# Calculated density, density of states near the Fermi level and Fermi velocity of crystals of two elements

The table below gives the density, density of states near the Fermi level and Fermi velocity of 8 crystals of two elements. I calculated all values with r2SCAN+D3(BJ) in VASP.

```
crystal	structure	density (g/cm³)	DOS within 0.2 eV of the Fermi level (states/eV per atom)	mean Fermi velocity (×10⁵ m/s)
WP2	I4/mmm	10.1	0.5	7.38
AsS	zinc blende	3.5	0.6	7.31
HgI	CsCl type	9.0	0.3	8.65
AsS	rock salt	4.8	0.6	12.10
BaAs2	P6/mmm	5.6	0.5	3.87
Ba2N	R-3m	4.6	0.5	3.09
YbSi	Cmcm	7.4	0.3	3.84
GaSb	I-4m2	6.9	0.3	13.05
```

Crystals with a higher density of states near the Fermi level mostly have a lower density. WP2 does not fit this tendency: its density of states near the Fermi level is higher than that of GaSb (0.5 states/eV per atom against 0.3 states/eV per atom), yet its density is higher (10.1 g/cm³ against 6.9 g/cm³). Taking the 3 crystals that contain arsenic as a group, I obtain a mean density of 4.6 g/cm³, against 7.6 g/cm³ for all other entries. Among these crystals, the density reaches its maximum of 10.1 g/cm³ for WP2 and its minimum of 3.5 g/cm³ for AsS (zinc blende).